### Computed maximum zone-centre phonon frequency without LO shift, mean nearest-neighbour distance and formation energy of crystals that contain calcium

The following values are calculated, not measured: maximum zone-centre phonon frequency without LO shift, mean nearest-neighbour distance and formation energy for 9 crystals that contain calcium, obtained with MACE-MPA-0 in MACE 0.3.16.

```json
[
  {"crystal": "Ca2LiBiO4 (P4/mmm)", "max. phonon at Γ, no LO shift (cm⁻¹)": 527.3, "mean nearest-neighbour distance (Å)": 2.2335, "formation energy (eV/atom)": -1.921},
  {"crystal": "CaSn2PbO6 (P4/mmm)", "max. phonon at Γ, no LO shift (cm⁻¹)": 751.8, "mean nearest-neighbour distance (Å)": 2.2045, "formation energy (eV/atom)": -1.873},
  {"crystal": "Ca2TaRuO6 (I4/m)", "max. phonon at Γ, no LO shift (cm⁻¹)": 787.4, "mean nearest-neighbour distance (Å)": 2.0901, "formation energy (eV/atom)": -2.604},
  {"crystal": "CaSO4 (Cmcm)", "max. phonon at Γ, no LO shift (cm⁻¹)": 1073.8, "mean nearest-neighbour distance (Å)": 1.6269, "formation energy (eV/atom)": -2.382},
  {"crystal": "BaCa2PbO (P4/mmm)", "max. phonon at Γ, no LO shift (cm⁻¹)": 229.8, "mean nearest-neighbour distance (Å)": 2.7628, "formation energy (eV/atom)": -1.471},
  {"crystal": "Ca3HfGeO7 (I4mm)", "max. phonon at Γ, no LO shift (cm⁻¹)": 759.9, "mean nearest-neighbour distance (Å)": 2.0544, "formation energy (eV/atom)": -2.899},
  {"crystal": "CaHfAs2 (R-3m)", "max. phonon at Γ, no LO shift (cm⁻¹)": 207.1, "mean nearest-neighbour distance (Å)": 2.7918, "formation energy (eV/atom)": -1.144},
  {"crystal": "Ca2TaSbO6 (P4/mmm)", "max. phonon at Γ, no LO shift (cm⁻¹)": 679.8, "mean nearest-neighbour distance (Å)": 2.1732, "formation energy (eV/atom)": -2.443},
  {"crystal": "Ca2SO (Pmma)", "max. phonon at Γ, no LO shift (cm⁻¹)": 355.6, "mean nearest-neighbour distance (Å)": 2.5651, "formation energy (eV/atom)": -2.313}
]
```

On the whole, the mean nearest-neighbour distance runs against the maximum zone-centre phonon frequency without LO shift: where the maximum zone-centre phonon frequency without LO shift is higher, the mean nearest-neighbour distance is usually smaller. One departure from the trend: CaSn2PbO6 has a higher maximum zone-centre phonon frequency without LO shift than Ca2TaSbO6 (751.8 cm⁻¹ versus 679.8 cm⁻¹), while its mean nearest-neighbour distance is larger (2.2045 Å versus 2.1732 Å).